Here are 8 crystals that contain cobalt, and for each one we've got the minimum optical phonon frequency, Debye temperature and density, computed with MACE-MPA-0 using MACE 0.3.16.

| crystal | min. optical phonon at Γ (cm⁻¹) | elastic Debye temperature (K) | density (g/cm³) |
|---|---|---|---|
| CoPtW6 (P4/mmm) | 56 | 251.5 | 18.61 |
| CoPd5 (C2/m) | 74 | 306.2 | 11.00 |
| CoPtSiGe (Pmc2_1) | 83 | 371.2 | 10.39 |
| CdCo7O8 (P3m1) | 34 | 393.7 | 5.26 |
| Co2RhIr (R-3m) | 77 | 454.6 | 13.21 |
| CoRh (WC type) | 157 | 473.3 | 10.42 |
| MnFe3Co2 (P-3m1) | 142 | 475.8 | 8.19 |
| CoNi3 (Cmmm) | 128 | 514.9 | 8.91 |

Of all the crystals listed, CoRh comes out with the highest minimum optical phonon frequency, 157 cm⁻¹, while CdCo7O8 has the lowest, 34 cm⁻¹. There's a general trend here: the higher the Debye temperature, the higher the minimum optical phonon frequency, more or less. It doesn't hold for CdCo7O8 compared with CoPd5. Its Debye temperature is higher (393.7 K against 306.2 K), yet its minimum optical phonon frequency, at 34 cm⁻¹, is lower than that of CoPd5, at 74 cm⁻¹.